Crystals of space group Amm2: calculated minimum direct gap, mean nearest-neighbour distance and density

For 11 crystals of space group Amm2, the table reports the minimum direct gap, mean nearest-neighbour distance and density. All entries come from PBE calculations that we run in CP2K. PBE typically overestimates volumes slightly, so the resulting densities come out slightly low.

```
crystal     minimum direct gap (eV)  mean nearest-neighbour distance (Å)  density (g/cm³)
ZrSiO4                          4.9                                1.713              2.1
Al4AsP3                         1.5                                2.397              2.7
Rb6SbPTe8                       0.3                                3.016              3.9
GeSiO3                          2.9                                1.769              4.1
Al3GaSb4                        0.4                                2.698              4.4
LaNbGe2O6                       3.2                                1.947              4.4
Zr2AlTlO6                       3.2                                1.987              4.6
BaCaZr2O6                       3.7                                2.174              5.1
BaSrZr2O6                       3.5                                2.258              5.6
Ba3SrZr2O8                      3.1                                2.266              5.6
HfTiSn2O6                       2.2                                1.989              6.7
```

A larger minimum direct gap mostly goes with a smaller mean nearest-neighbour distance in this set. BaCaZr2O6 and GeSiO3 illustrate a departure: the minimum direct gap is 3.7 eV for BaCaZr2O6 and 2.9 eV for GeSiO3, but the mean nearest-neighbour distance of BaCaZr2O6 (2.174 Å) is larger than that of GeSiO3 (1.769 Å).